# Calculated band gap, lattice parameter c, density and volume per atom for crystals of space group I4_1/a

The values in the following table are the band gap, lattice parameter c, density and volume per atom of 7 crystals of space group I4_1/a. I obtained them from HSE06 calculations carried out in VASP.

\begin{tabular}{lrrrr}
\hline
crystal & band gap (eV) & c (Å) & density (g/cm³) & volume per atom (Å³) \\
\hline
CaWS4 & 1.72 & 15.3931 & 4.0 & 24.6 \\
BaMoO4 & 5.74 & 12.7827 & 4.9 & 16.8 \\
VInO4 & 3.20 & 11.0466 & 5.8 & 11.0 \\
ZrGeO4 & 5.85 & 10.5526 & 6.1 & 10.4 \\
SrWO4 & 6.09 & 12.0079 & 6.2 & 14.9 \\
ZrHfO4 & 5.98 & 10.3515 & 8.4 & 11.0 \\
HfSnO4 & 4.96 & 10.5051 & 8.9 & 11.2 \\
\hline
\end{tabular}

I see a general tendency for the lattice parameter c to be larger in crystals whose volume per atom is larger. The lattice parameter c of ZrHfO4 is smaller than that of ZrGeO4 (10.3515 Å against 10.5526 Å), even though ZrHfO4 has the larger volume per atom (11.0 Å³ against 10.4 Å³). Of the crystals listed, CaWS4 has the largest volume per atom, 24.6 Å³, and ZrGeO4 the smallest, 10.4 Å³.